**Crystals of two elements: net spin moments per atom**

We consider 10 crystals of two elements. Their net spin moments per atom were calculated with Elk at the AM05 level and are listed below. Structural relaxation was carried out beforehand, with PBEsol. The mean atomic mass is included for reference. It is derived from the formula, not from the calculations.

| crystal | structure | net moment per atom (μB) | mean atomic mass (u) |
|---|---|---|---|
| FeB | Pnma | 0.55 | 33.3 |
| AlFe | CsCl type | 0.33 | 41.4 |
| FeCo | CsCl type | 2.26 | 57.4 |
| CoCu | CsCl type | 0.73 | 61.2 |
| CoCu | R-3m | 0.78 | 61.2 |
| CoCu | WC type | 0.77 | 61.2 |
| FePd | CsCl type | 1.70 | 81.1 |
| NiPd | P4/mmm | 0.52 | 82.6 |
| Fe3Au | Cu3Au type | 1.94 | 91.1 |
| HfMn | CsCl type | 0.35 | 116.7 |

The mean atomic mass does not follow the net spin moment per atom in any evident way here. For the 5 crystals that contain iron, the net spin moment per atom averages 1.36 μB, against 0.63 μB for the other crystals.